### Computed minimum optical phonon frequency, electronic permittivity and minimum direct gap of crystals of two elements

For 11 crystals of two elements, the minimum optical phonon frequency, electronic permittivity and minimum direct gap given here were obtained from calculations with PBE, performed in VASP.

\begin{tabular}{lrrr}
\hline
crystal & min. optical phonon at Γ (cm⁻¹) & electronic relative permittivity & minimum direct gap (eV) \\
\hline
MgO (wurtzite) & 187.1 & 2.982 & 3.409 \\
GeC (wurtzite) & 149.4 & 8.037 & 2.765 \\
Si9Ge (I-4) & 149.1 & 13.368 & 1.257 \\
TiO2 (Pbcn) & 131.6 & 7.439 & 2.621 \\
TiO2 (C2/m) & 117.9 & 6.101 & 2.901 \\
CeO2 (I4\_1/amd) & 111.3 & 5.769 & 1.676 \\
MgTe (NiAs type) & 90.1 & 9.002 & 1.772 \\
NaCl (P6\_3/mmc) & 83.1 & 2.177 & 4.745 \\
Cs2Te (antifluorite) & 52.1 & 3.521 & 2.223 \\
GeO2 (R32) & -72.2 & 2.475 & 3.136 \\
SO3 (R-3c) & -215.9 & 6.715 & 1.558 \\
\hline
\end{tabular}

As a rule, though with some deviations, the crystals whose minimum direct gap is larger are those whose electronic permittivity is lower. A counterexample is provided by GeC and CeO2. With a minimum direct gap of 2.765 eV, GeC exceeds the 1.676 eV of CeO2 in this respect, yet its electronic permittivity is higher: 8.037, as opposed to 5.769 for CeO2. Among the crystals in the table, Si9Ge has the highest electronic permittivity, at 13.368, and NaCl has the lowest electronic permittivity, at 2.177.

By convention, imaginary phonon frequencies are listed in the table as negative numbers. Their presence means that the crystal is unstable in the form considered.